Below you find the density and mean nearest-neighbour distance of 19 crystals that contain nitrogen. None of these values were measured. They were calculated with LAK in VASP.

| crystal | density (g/cm³) | mean nearest-neighbour distance (Å) |
|---|---|---|
| KN2 (I4/mmm) | 2.07 | 1.684 |
| ScBN2 (P3m1) | 3.29 | 1.703 |
| AlBN2 (R3m) | 3.29 | 1.649 |
| GaAlN2 (P-4m2) | 4.65 | 1.918 |
| YAl10InN12 (P-1) | 4.77 | 1.993 |
| Ti4BN3 (Pm-3m) | 5.00 | 2.165 |
| Al2GaInN4 (Pm) | 5.05 | 1.931 |
| Ti7C3N4 (I4mm) | 5.05 | 2.138 |
| Sc3InN4 (Pm-3m) | 5.27 | 2.292 |
| In4As3N (P-43m) | 5.59 | 2.435 |
| Ga2SbN (P3m1) | 5.63 | 2.179 |
| MgAgN (half-Heusler) | 5.70 | 2.401 |
| LaZrNO2 (Pmma) | 6.18 | 2.172 |
| Zr2NbN3 (P-6) | 6.83 | 2.207 |
| Ti2Nb3N5 (I4/mmm) | 6.98 | 2.159 |
| NbCr2WN2 (P4mm) | 10.07 | 2.111 |
| WMo2N3 (C2/m) | 11.21 | 2.184 |
| Ta2VN3 (R32) | 12.14 | 2.186 |
| HfTa2N3 (P-6m2) | 14.12 | 2.263 |

Let us start with the mean nearest-neighbour distance. In4As3N has the largest mean nearest-neighbour distance in the table, at 2.435 Å. AlBN2 has the smallest, at 1.649 Å. The density and the mean nearest-neighbour distance tend to move together. Where the density is higher, the mean nearest-neighbour distance is usually larger too. A few crystals may not follow this. Not every crystal follows this trend. Compare NbCr2WN2 with Sc3InN4. NbCr2WN2 has the higher density of the two, 10.07 g/cm³ against 5.27 g/cm³. Yet its mean nearest-neighbour distance is smaller, 2.111 Å against 2.292 Å.